**Maximum gap near the Fermi level and maximum atomic spin moment for a set of point defects in crystals that contain gallium**

The table lists the maximum gap near the Fermi level and maximum atomic spin moment of 12 point defects in crystals that contain gallium, all calculated with PBE0 in VASP. All crystals were taken in structures that had already been relaxed with PBEsol.

```
crystal      crystal structure                                                                                defect  max. gap near the Fermi level (eV)  max. spin moment of an atom (μB)
Al5GaN6                   P31m                                                                               16.7% C                               4.027                              0.32
Zn2Al3GaO8                  Cm                                            Zn vacancy (site 1 of 2), cell of 27 atoms                               2.876                              0.55
GaCuO2                P6_3/mmc                                                   Cu-on-Ga antisite, cell of 32 atoms                               1.296                              0.94
GaInSb2                   P3m1                                                   Sb-on-In antisite, cell of 36 atoms                               0.426                              0.09
Al3GaSbAs2P                 Pm                                  Al vacancy (next to 3 As and 1 Sb), cell of 31 atoms                               0.334                              0.11
GaP                   wurtzite                                                            Hg-doped, cell of 36 atoms                               1.665                              0.07
SrLi3GaTe4               P-43m                                                            Hg-doped, cell of 36 atoms                               1.532                              0.07
ScGaCu2O4                P-3m1                                                          Ga vacancy, cell of 31 atoms                               1.926                              0.27
GaInO3                      R3                                                                                25% Zn                               3.024                              0.16
Ga3InN4                   P3m1                                                                              8.33% Mn                               0.924                              3.90
Al4GaP5                     Cm                                             P vacancy (site 2 of 5), cell of 29 atoms                               1.242                              0.17
GaInN2                    P3m1  In vacancy (site 1 of 2), +2.4% biaxial strain in the (0001) plane, cell of 31 atoms                               1.830                              0.58
```

No clear relation between the maximum atomic spin moment and the maximum gap near the Fermi level was seen in this table. A mean maximum atomic spin moment of 1.60 μB was found for the 3 crystals that contain nitrogen, compared with 0.27 μB for the remaining ones.